### Debye temperature, formation energy and shear modulus in crystals that contain lutetium, computed values

This table holds the Debye temperature, formation energy and shear modulus of 8 crystals that contain lutetium. The numbers come from MACE-MPA-0 calculations run in MACE.

```
crystal    structure  elastic Debye temperature (K)  formation energy (eV/atom)  shear modulus (GPa)
LuYAl2O6          Pm                          532.9                     -3.3951                77.61
LuScGe2O7         C2                          433.5                     -2.7678                51.26
LuNbO4          P2/c                          412.8                     -3.2984                61.40
LuTaO4            P1                          379.9                     -3.4087                64.67
Lu2O3          P-3m1                          330.1                     -3.7744                55.12
LuAl3       P6_3/mmc                          294.0                     -0.3978                31.15
La6LuSc         Pmm2                          146.5                      0.0468                12.95
La3Lu           Imm2                          135.6                      0.0342                12.39
```

As a rule, a higher formation energy comes with a lower shear modulus. There may be exceptions. The trend is not strict. For LuYAl2O6 the formation energy is -3.3951 eV/atom, for Lu2O3 it is -3.7744 eV/atom. So LuYAl2O6 has the higher formation energy. But the shear modulus of LuYAl2O6 (77.61 GPa) is higher than that of Lu2O3 (55.12 GPa). Split the table into two groups. The 5 crystals that contain oxygen have a mean formation energy of -3.3289 eV/atom. The rest have a mean of -0.1056 eV/atom.